For 12 crystals of space group Pm we calculated the minimum direct gap, effective electron mass and effective hole mass with LDA, using PySCF. The results are collected in the table below. Before these calculations, all structures had been relaxed with rev-vdW-DF2. The mean atomic mass follows from the formula, so it does not depend on the method used.

```
crystal      minimum direct gap (eV)  electron mass (mₑ)  hole mass (mₑ)  mean atomic mass (u)
W4Te7S                         0.709                0.47            1.31                 138.4
Ge2Bi3SbTe8                    0.427                0.12            0.07                 136.8
SnPbSeS                        0.718                0.15            0.38                 109.2
Sn4TeSe2S                      0.681                0.21            0.24                  99.1
Sn4TeSeS2                      0.761                0.21            0.66                  93.2
Ge7SnTe3Se5                    0.490                0.25            0.27                  87.8
Ge3SnTeSe3                     0.515                0.34            0.33                  87.6
Ge3SnSe4                       0.757                0.22            0.35                  81.6
Sn4SeS3                        0.798                0.20            0.32                  81.2
Ge4Se3S                        0.917                0.22            0.50                  69.9
Ge4SeS3                        1.058                0.25            0.44                  58.2
Ge3SnO4                        1.559                0.59            0.58                  50.1
```

Sorting by minimum direct gap and by mean atomic mass gives broadly opposite orders, since crystals with a larger minimum direct gap tend to have a lower mean atomic mass. A counterexample: W4Te7S (minimum direct gap 0.709 eV, mean atomic mass 138.4 u) and Ge7SnTe3Se5 (minimum direct gap 0.490 eV, mean atomic mass 87.8 u). The minimum direct gap of W4Te7S is larger, yet its mean atomic mass is higher. SnPbSeS and Ge3SnTeSe3 are a further exception. The minimum direct gap is larger for SnPbSeS (0.718 eV) than for Ge3SnTeSe3 (0.515 eV), but the mean atomic mass does not follow, since 109.2 u for SnPbSeS is higher than 87.6 u for Ge3SnTeSe3. Averaged over the 6 crystals that contain tellurium, the minimum direct gap is 0.597 eV, compared with 0.968 eV for the remaining crystals. Of the crystals listed, Ge3SnO4 has the largest minimum direct gap (1.559 eV) and Ge2Bi3SbTe8 has the smallest minimum direct gap (0.427 eV).